## Computed bulk modulus, density and elastic constant C33 for crystals of two elements

The bulk modulus, density and elastic constant C33 of 16 crystals of two elements were computed at the PET-OMat-S level with UPET 0.3.1. The table below gives the results.

```
crystal  structure  bulk modulus (GPa)  density (g/cm³)  C33 (GPa)
Si2Ge     I4_1/amd                76.1             3.34     130.80
Al2Sn       P6_222                55.8             4.48      83.74
ScSe     NiAs type                81.6             4.89     137.68
Y4Se3         R-3m                65.3             5.43      98.30
B2Te5         I4/m                26.8             5.45      96.57
LaAg2       P6/mmm                49.8             7.88      41.56
CrSn2       P6_222                72.2             7.90     143.96
In2Co       P4/mmm                88.5             8.08     164.60
Mn3Fe13     P4/mmm               150.5             8.22     220.81
CoCu       WC type               171.2             8.96     294.88
Mn5Co9        P3m1                70.8             9.11     264.54
Ni3Pd        P-6m2               188.6             9.67     310.90
LuCo5       P6/mmm               129.0             9.73     245.07
Ru3Sn2        R-3m               151.6            10.00     275.77
NiPd          P3m1               177.5            10.35     307.14
TaPt        P4/nmm               226.2            18.41     324.96
```

A higher elastic constant C33 tended to go with a higher density. An exception appeared between Si2Ge and LaAg2. The elastic constant C33 was 130.80 GPa for Si2Ge and 41.56 GPa for LaAg2, but the density was 3.34 g/cm³ and 7.88 g/cm³, so the density of Si2Ge was lower. Across the table, the density ranged from 3.34 g/cm³ for Si2Ge to 18.41 g/cm³ for TaPt.